## On the density, mean nearest-neighbour distance and formation energy of crystals that contain boron

Calculations with r2SCAN+D3(BJ) in the unnamed plane-wave code yield the density, mean nearest-neighbour distance and formation energy for 10 crystals that contain boron. These values make up the table. The mean atomic mass is not a result of the calculations. It follows directly from the formula.

| crystal | structure | density (g/cm³) | mean atomic mass (u) | mean nearest-neighbour distance (Å) | formation energy (eV/atom) |
|---|---|---|---|---|---|
| B3Sb2P | Cmc2_1 | 5.511 | 51.2 | 2.05 | 0.081 |
| AlGa2BAs4 | Pmm2 | 4.119 | 59.6 | 2.19 | 0.249 |
| B2SbN | Amm2 | 3.851 | 39.3 | 1.72 | 0.581 |
| InB3N4 | Imm2 | 3.698 | 25.4 | 1.52 | -0.167 |
| InB5PN5 | P3m1 | 3.539 | 22.5 | 1.69 | -0.212 |
| InB2N3 | R32 | 3.528 | 29.7 | 1.56 | -0.264 |
| AlGaB10As2N10 | P1 | 2.769 | 20.6 | 1.53 | -0.959 |
| ScB2N3 | R32 | 2.653 | 18.1 | 1.55 | -0.966 |
| ScB5N6 | P3m1 | 2.416 | 15.3 | 1.55 | -0.836 |
| AlB2N3 | R32 | 2.376 | 15.1 | 1.52 | -0.902 |

The mean nearest-neighbour distance broadly follows the mean atomic mass. One exception is InB3N4. Its mean atomic mass of 25.4 u exceeds the 18.1 u of ScB2N3, but its mean nearest-neighbour distance (1.52 Å) is smaller than that of ScB2N3 (1.55 Å).